Elastic constant C11 and elastic constant C44 for a set of crystals that contain platinum

For 13 crystals that contain platinum, the table gives elastic constant C11 and elastic constant C44. The values come from PBE calculations run in VASP.

```
crystal       structure  C11 (GPa)  C44 (GPa)
NiPtRu2            P4mm     500.54     152.25
Ni3Pt        Cu3Au type     281.89     122.69
Al2CoPt          P4/mmm     213.91     104.02
Fe2PdPt          P4/mmm     344.07     103.87
CuPt3        Cu3Au type     294.19      96.68
GaPt3        Cu3Au type     298.13      94.74
NaPt2       cubic Laves     192.23      81.76
LiPt          CsCl type     146.93      68.04
Ni2PtTeO6            R3     220.79      60.58
PtIrMo6            Pm-3     492.17      60.32
Li2InPt           F-43m      81.87      43.02
MnPtAs     half-Heusler     134.80      26.04
Cs2PtI6           Fm-3m      10.59       4.67
```

- NiPtRu2 and Cs2PtI6 mark the two ends of the range in elastic constant C11, with 500.54 GPa and 10.59 GPa.
- Crystals with a higher elastic constant C11 mostly have a higher elastic constant C44 as well.
- PtIrMo6 and Al2CoPt go against this: PtIrMo6 has the higher elastic constant C11 of the two (492.17 GPa against 213.91 GPa), yet its elastic constant C44 is lower, 60.32 GPa against 104.02 GPa.
- NiPtRu2 and PtIrMo6 match closely in elastic constant C11 (500.54 GPa, 492.17 GPa) and still differ clearly in elastic constant C44 (152.25 GPa, 60.32 GPa).